Crystals with the Heusler structure, computed formation energy, lattice parameter a, product of resistivity and mean free path and Drude plasma energy

This table holds calculated formation energy, lattice parameter a, product of resistivity and mean free path and Drude plasma energy for 9 crystals with the Heusler structure. The calculations used r2SCAN as implemented in the unnamed code.

```
crystal  formation energy (eV/atom)   a (Å)  resistivity × mean free path (×10⁻¹⁶ Ω m²)  Drude plasma energy (eV)
TaNbMo2                       -0.16  6.4349                                       6.778                       8.1
TiNbMo2                       -0.08  6.3727                                       5.197                       7.8
RuWMo2                         0.21  6.2522                                       5.005                       7.5
Al2NiPt                       -0.86  5.9493                                       7.909                       7.4
Al2CuIr                       -0.64  5.9723                                       8.474                       7.4
AlCuRu2                       -0.10  5.9203                                       5.273                       6.7
Al2PtIr                       -0.94  6.0667                                       8.135                       6.5
Al2RhIr                       -1.11  5.9722                                      17.749                       4.7
Al2CoIr                       -0.80  5.8439                                      19.135                       4.1
```

Of all entries, TaNbMo2 shows the largest lattice parameter a (6.4349 Å) and Al2CoIr the smallest lattice parameter a (5.8439 Å). Where the lattice parameter a is larger, the Drude plasma energy is usually higher too. One case against the trend: for Al2PtIr the lattice parameter a is 6.0667 Å and the Drude plasma energy is 6.5 eV, for Al2NiPt the lattice parameter a is 5.9493 Å and the Drude plasma energy is 7.4 eV. The larger lattice parameter a here comes with the lower Drude plasma energy.